## Crystals of space group P31m: Young's modulus and volume per atom

The table below lists Young's modulus and volume per atom for 18 crystals of space group P31m, calculated with PET-OMat-S in UPET.

| crystal | Young's modulus (GPa) | volume per atom (Å³) |
|---|---|---|
| Mg3Zn2CdTe6 | 39.07 | 33.12 |
| Ca6As3BrCl2 | 23.24 | 31.08 |
| Cd12Te2SeS9 | 43.13 | 28.01 |
| Cd2BiAsSe6 | 17.31 | 27.13 |
| Al3In3SbAs2P3 | 78.09 | 25.89 |
| AlIn3B2Sb3P3 | 55.83 | 24.08 |
| Na2Cu3AgCl6 | 19.06 | 23.66 |
| Al6As5P | 102.75 | 23.06 |
| Ga6As3P2N | 113.62 | 20.39 |
| Ga6As3PN2 | 117.33 | 18.74 |
| Nb5Mn5Si6 | 211.31 | 14.49 |
| MgCd3Cu2O6 | 52.09 | 14.40 |
| ScAl3In2N6 | 190.00 | 13.02 |
| Sc2Al3InN6 | 179.77 | 12.82 |
| FeCoNiPd | 170.09 | 12.20 |
| Ta3Nb2VN6 | 421.42 | 11.34 |
| Ta2WMo3C3N3 | 419.18 | 10.42 |
| Al3GaB2N6 | 341.89 | 9.10 |

The volume per atom of Mg3Zn2CdTe6 is the largest in the set (33.12 Å³), and that of Al3GaB2N6 is the smallest (9.10 Å³). In most cases, the crystal with the higher Young's modulus has the smaller volume per atom. The tendency breaks for Mg3Zn2CdTe6 and Cd2BiAsSe6. Although the Young's modulus of Mg3Zn2CdTe6 (39.07 GPa) is higher than that of Cd2BiAsSe6 (17.31 GPa), the volume per atom of Mg3Zn2CdTe6 (33.12 Å³) is larger than that of Cd2BiAsSe6 (27.13 Å³). Cd12Te2SeS9 and Na2Cu3AgCl6 are another exception: Cd12Te2SeS9 has the higher Young's modulus (43.13 GPa against 19.06 GPa), yet its volume per atom is larger (28.01 Å³ against 23.66 Å³). For the 7 entries that contain nitrogen, the average volume per atom comes to 13.69 Å³, and for the remainder to 23.37 Å³.

These results don't establish that all the crystals can be made. A few exist only on paper.